**Table of maximum atomic spin moments for crystals that contain copper**

What follows are calculated maximum atomic spin moments for 16 crystals that contain copper. I did the calculations in SIESTA 5.4.2 at the LDA level. All structures had been relaxed with PBEsol first, and I used them as they were. Keep in mind that the mean atomic mass is not a computed result. It is fixed by the composition.

| crystal | max. spin moment of an atom (μB) | mean atomic mass (u) |
|---|---|---|
| CoCuW4 (R-3m) | 0.0 | 142.97 |
| CoCuPtMo9 (P4mm) | 0.2 | 98.43 |
| Mn2CuBiSe4 (Cm) | 4.2 | 87.29 |
| TiNbCu4 (F-43m) | 0.9 | 65.83 |
| AlCoCuRu (I-4m2) | 1.0 | 62.63 |
| Co3Cu4 (R-3m) | 1.4 | 61.57 |
| Mn2Cu3 (C2/m) | 2.9 | 60.10 |
| Co4Ni5Cu3 (Pmm2) | 1.6 | 59.99 |
| FeCuRh4S8 (F-43m) | 2.6 | 56.25 |
| MnCu2SnS4 (I-42m) | 4.2 | 53.62 |
| AlCoNiCu (I-4m2) | 0.6 | 52.04 |
| Al6Co2NiCuAg2 (Pmm2) | 0.2 | 51.48 |
| Al2CoCu (P3m1) | 1.6 | 44.11 |
| GaCuO2 (P3m1) | 0.0 | 41.32 |
| VGaCu4O8 (I-4m2) | 0.3 | 35.92 |
| Mg2CuO3 (P-3m1) | 0.6 | 26.69 |

Mean atomic mass and maximum atomic spin moment don't seem to be connected here in any obvious way. The 3 crystals that contain manganese have a mean maximum atomic spin moment of 3.8 μB. For the others it is 0.8 μB.